# Calculated substitution energy and distance to the site's neighbours of point defects in crystals that contain palladium

For 9 point defects in crystals that contain palladium we calculated the substitution energy and distance to the site's neighbours with PBEsol, using Quantum ESPRESSO 7.5. The results are collected in the table below.

```
crystal  crystal structure                      defect  substitution energy (eV)  mean distance to neighbours (Å)
SrPd5               P6/mmm  Ba-doped, cell of 36 atoms                     0.198                             3.36
AuPd                P4/mmm  Li-doped, cell of 32 atoms                    −1.249                             2.79
PdSb             NiAs type  Zn-doped, cell of 32 atoms                     0.835                             2.76
PdSe2                 Pa-3  Br-doped, cell of 24 atoms                     0.164                             2.74
Pd                     fcc  Ru-doped, cell of 27 atoms                     0.651                             2.72
PdTeSe                P3m1   I-doped, cell of 27 atoms                     0.377                             2.68
InPd5P              P4/mmm  Se-doped, cell of 28 atoms                     1.574                             2.48
Zr4Pd2O              Fd-3m   N-doped, cell of 28 atoms                     1.316                             2.27
Sr2PdO3               Immm  Au-doped, cell of 30 atoms                     1.033                             2.05
```

Values of the distance to the site's neighbours range from 2.05 Å for Au-doped Sr2PdO3 to 3.36 Å for Ba-doped SrPd5. In general, the substitution energy tends to be lower where the distance to the site's neighbours is larger. This tendency is not without exceptions. Zn-doped PdSb has a larger distance to the site's neighbours than I-doped PdTeSe (2.76 Å against 2.68 Å), yet its substitution energy is higher (0.835 eV against 0.377 eV). The distance to the site's neighbours of Li-doped AuPd (2.79 Å) is close to that of Zn-doped PdSb (2.76 Å), whereas their substitution energies differ appreciably (−1.249 eV and 0.835 eV).

The energies given are for neutral defects, with the pure elements serving as the source and sink of atoms.